Below are outward shift of the neighbours and maximum shift of a host atom for 9 point defects in crystals that contain tin. Every value is a calculated result. The calculations used SevenNet-l3i5 and were run in SevenNet.

\begin{tabular}{lrrrr}
\hline
crystal & crystal structure & defect & mean outward shift of neighbours (Å) & max. shift of a host atom (Å) \\
\hline
Si7Sn & R3m & Si vacancy (site 3 of 7), cell of 31 atoms & -0.32 & 0.376 \\
Ba2ZrSnO6 & P4/mmm & O vacancy (next to 2 Sn), cell of 29 atoms & -0.03 & 0.425 \\
MnSnO3 & R-3 & Sn-on-Mn antisite, cell of 40 atoms & -0.02 & 0.088 \\
Ni3Sn & P6\_3/mmc & Ni vacancy, cell of 23 atoms & -0.01 & 0.088 \\
ZnCdSn2O6 & R3 & Sn-on-Zn antisite, cell of 40 atoms & 0.07 & 0.132 \\
VFe2Sn & Heusler & V vacancy, cell of 31 atoms & 0.08 & 0.078 \\
Cu3AuSn2Bi2 & P3m1 & Sn-on-Au antisite, cell of 32 atoms & 0.12 & 0.176 \\
CoSnBi2O6 & R3 & Bi vacancy (site 2 of 2), cell of 29 atoms & 0.31 & 0.865 \\
Si5SnC6 & P3m1 & Si vacancy (site 2 of 5), cell of 35 atoms & 0.36 & 0.384 \\
\hline
\end{tabular}

No clear tendency links the maximum shift of a host atom to the outward shift of the neighbours in these data. For the Bi vacancy in CoSnBi2O6, the maximum shift of a host atom is 0.865 Å. No other crystal in the table reaches this value. At the other end, the V vacancy in VFe2Sn has the smallest maximum shift of a host atom, 0.078 Å.